**Computed density and volume per atom for a set of crystals that contain oxygen**

The table lists the density and volume per atom of 15 crystals that contain oxygen. All values were calculated with PBE in VASP 6.6.1.

```
crystal     structure  density (g/cm³)  volume per atom (Å³)
TaCrO4          I-4m2            6.690                  12.3
YAlO3              Cc            3.607                  15.1
LaNbAlPbO6      F-43m            7.571                  12.3
MgZnGeSnO6         R3            5.717                  11.0
Mg3N2O8        P2_1/c            2.676                  10.9
LaLu2ScO6        P3m1            7.848                  13.3
HfTi3O8          Pmm2            4.936                  12.6
Sr2PtTeO6        I4/m            7.103                  13.9
KZr2AlO6         Amm2            3.071                  18.6
BaCaZrTiO6      F-43m            5.086                  13.5
CrW3O12           R-3            6.389                  12.9
Mg2CdO3            Cm            4.239                  13.6
InSbTe2O2        Cmmm            6.191                  23.4
Sr2AlBiO6       Fm-3m            6.468                  13.0
InAuO2       P6_3/mmc            9.295                  15.4
```

Of the crystals listed, InAuO2 has the highest density, at 9.295 g/cm³. The lowest density belongs to Mg3N2O8, at 2.676 g/cm³. Knowing the volume per atom of a crystal in this table says little about its density. Two quantities fix the density: mean atomic mass and volume per atom. The density is the first divided by the second. For mass in u and volume in Å³, the factor 1.6605 gives g/cm³. With 11.0 Å³ and 10.9 Å³, the volumes per atom of MgZnGeSnO6 and Mg3N2O8 are close. Their densities of 5.717 g/cm³ and 2.676 g/cm³ are not. The 3 crystals that contain magnesium have a mean density of 4.211 g/cm³. The remaining crystals average 6.188 g/cm³.